# The substitution energy and distance to the site's neighbours of point defects in crystals that contain titanium

Listed here are 14 point defects in crystals that contain titanium with their substitution energy and distance to the site's neighbours, all calculated with MACE-MPA-0 using MACE 0.3.16.

| crystal | crystal structure | defect | substitution energy (eV) | mean distance to neighbours (Å) |
|---|---|---|---|---|
| TiPtGe | half-Heusler | Bi-doped, cell of 24 atoms | 1.53 | 2.69 |
| Ti4NbRu5 | P4/m | Ta-doped, cell of 30 atoms | 0.82 | 2.69 |
| Ti3Ni4 | R-3 | Cu-doped, cell of 28 atoms | 0.63 | 2.69 |
| Ti3Ir | Pm-3n | Pd-doped, cell of 32 atoms | 0.95 | 2.81 |
| TiSi | Cmmm | W-doped, cell of 32 atoms | 1.36 | 2.74 |
| Ti2Cu | I4/mmm | Zr-doped, cell of 27 atoms | 0.19 | 2.87 |
| TiTaO4 | Cmmm | Sb-doped, −1% biaxial strain in the (100) plane, cell of 24 atoms | 4.41 | 2.22 |
| TiTaC2 | R-3m | W-doped, cell of 28 atoms | 1.65 | 2.19 |
| ZrTiN2 | R-3m | B-doped, cell of 32 atoms | 1.87 | 2.25 |
| ZrHfTi2N4 | Cmmm | W-doped, cell of 32 atoms | 3.23 | 2.19 |
| TiSiO4 | Cmmm | Cl-doped, cell of 24 atoms | 4.25 | 2.22 |
| TiPtSi2 | Pm | Au-doped, cell of 32 atoms | 1.43 | 2.74 |
| TiP2O7 | Pa-3 | As-doped, cell of 40 atoms | 4.09 | 1.70 |
| Ti2InN | P6_3/mmc | S-doped, cell of 32 atoms | 2.08 | 2.29 |

At 2.87 Å, the distance to the site's neighbours of Zr-doped Ti2Cu is the largest in the table. The distance to the site's neighbours of As-doped TiP2O7, at 1.70 Å, is the smallest. The substitution energies and distances to the site's neighbours broadly run in opposite directions: crystals with a higher substitution energy mostly show a smaller distance to the site's neighbours. The tendency does not hold for W-doped TiSi and Cu-doped Ti3Ni4. Here the crystal with the higher substitution energy, W-doped TiSi (1.36 eV against 0.63 eV), has the larger distance to the site's neighbours (2.74 Å against 2.69 Å). The comparison of Au-doped TiPtSi2 with Ta-doped Ti4NbRu5 gives a further exception. The substitution energy is 1.43 eV for Au-doped TiPtSi2 and 0.82 eV for Ta-doped Ti4NbRu5, so Au-doped TiPtSi2 has the higher substitution energy, yet its distance to the site's neighbours of 2.74 Å is larger than the value of 2.69 Å for Ta-doped Ti4NbRu5. Taking the 3 crystals that contain oxygen separately gives a mean distance to the site's neighbours of 2.05 Å, while the remaining crystals average 2.56 Å. Only neutral defects are included, and their energies are stated relative to the pure elements as the source and sink of atoms.